Calculations with revPBE in FLEUR MaX-R8.1 provided the maximum atomic spin moment and density of states near the Fermi level of the 8 films that contain cobalt in the table. The structures used in these calculations had previously been relaxed with PBEsol.

```
crystal       crystal structure                     film  max. spin moment of an atom (μB)  DOS within 0.2 eV of the Fermi level (states/eV per atom)
MnCo(001)                     –   8 Å, Mn at the surface                             2.556                                                        1.5
CoRu(111)                     –   8 Å, Ru at the surface                             1.290                                                        1.5
CoIrRu(0001)                  –  13 Å, Co at the surface                             1.844                                                        1.3
FeCo(001)                     –   8 Å, Fe at the surface                             2.632                                                        1.2
CoPt(111)                     –   8 Å, Pt at the surface                             1.802                                                        0.9
Fe2CoPd(110)             P4/mmm                    7.6 Å                             2.997                                                        0.9
FeCo2Ge(110)            Heusler                    8.0 Å                             2.909                                                        0.5
CoAg(111)                     –   8 Å, Ag at the surface                             1.691                                                        0.4
```

Among the listed crystals, the maximum atomic spin moment is largest for Fe2CoPd(110) (2.997 μB) and smallest for CoRu(111) (1.290 μB). Sorting the crystals by density of states near the Fermi level does not produce any clear ordering in maximum atomic spin moment.